The change in volume per atom and distance to the site's neighbours of point defects in crystals that contain silicon

Using PBEsol as implemented in the unnamed code, the change in volume per atom and distance to the site's neighbours were computed for 7 point defects in crystals that contain silicon. The table summarizes these values.

| crystal | crystal structure | defect | change in volume (%) | mean distance to neighbours (Å) |
|---|---|---|---|---|
| ZrHfTi2Si8 | Cm | 25% Ta | 0.5 | 2.6873 |
| SiGe | Cm | 5.56% Bi | 2.1 | 2.6673 |
| Ti2Pt2SiGe | P-4m2 | Au-doped, cell of 48 atoms | 0.4 | 2.5916 |
| Si3Ge4Sn | P-43m | Al-doped, cell of 32 atoms | -1.2 | 2.4366 |
| Si | Cmcm | 4.17% Be | -2.1 | 2.2461 |
| SiC | R3m | 3.57% In | 1.7 | 2.1152 |
| Si2CO6 | C2 | N-doped, cell of 54 atoms | 1.3 | 1.5463 |

The distance to the site's neighbours does not follow the change in volume per atom in any evident way here.